### Computed longitudinal speed of sound, estimated Vickers hardness and formation energy for crystals of space group Pm

Listed below are 6 crystals of space group Pm together with their longitudinal speed of sound, estimated Vickers hardness and formation energy. These values were obtained from PBEsol calculations in the unnamed plane-wave code.

```
crystal	longitudinal speed of sound (km/s)	estimated Vickers hardness (GPa)	formation energy (eV/atom)
Si6SnC	7.4	9	0.1635
Si7Ge	7.9	9	0.0144
Si7GeC8	11.3	27	-0.1883
Al2In2SbAs3	4.5	5	-0.2212
AlGa5As3P2N	5.5	7	-0.2791
Al2GaB5N8	11.4	26	-0.9226
```

Of the crystals in the table, Si6SnC has the highest formation energy, at 0.1635 eV/atom, and Al2GaB5N8 has the lowest, at -0.9226 eV/atom. From these data, no systematic connection between longitudinal speed of sound and formation energy can be identified. Si7GeC8 and Al2GaB5N8 have almost equal longitudinal speeds of sound, 11.3 km/s and 11.4 km/s. Their formation energies, however, are clearly different: -0.1883 eV/atom and -0.9226 eV/atom.